Volume per atom and density of crystals of space group Imm2

This entry gives volume per atom and density for 11 crystals of space group Imm2. The values come from PBEsol calculations in the unnamed code. Mean atomic mass comes from the formula alone, not from the calculations.

\begin{tabular}{lrrr}
\hline
crystal & volume per atom (Å³) & mean atomic mass (u) & density (g/cm³) \\
\hline
InB2PN2 & 16.445 & 33 & 3.29 \\
Al2Ga3P5 & 20.261 & 42 & 3.43 \\
SrSc2HfO6 & 12.498 & 45 & 6.01 \\
Al6GaInAs8 & 23.428 & 59 & 4.19 \\
Be4PbSe4S & 19.426 & 59 & 5.05 \\
Nb2P2SeS & 16.451 & 60 & 6.04 \\
Ga5As4P & 22.114 & 68 & 5.10 \\
Ba3In2Se3O3 & 24.792 & 84 & 5.64 \\
ZnCdHgSe3 & 26.304 & 103 & 6.47 \\
GaIn2Sb2As & 30.293 & 103 & 5.64 \\
La3Sc & 31.637 & 115 & 6.06 \\
\hline
\end{tabular}

The largest volume per atom is that of La3Sc, at 31.637 Å³. The smallest volume per atom is that of SrSc2HfO6, at 12.498 Å³. There is a tendency here. Crystals with a larger volume per atom usually have a higher mean atomic mass. An example that breaks the trend is Al2Ga3P5, whose volume per atom of 20.261 Å³ is larger than the 16.451 Å³ of Nb2P2SeS, but whose mean atomic mass of 42 u is lower than the 60 u of Nb2P2SeS. Split the table by whether the crystals contain phosphorus. The 4 that do have a mean volume per atom of 18.818 Å³. The others average 24.054 Å³.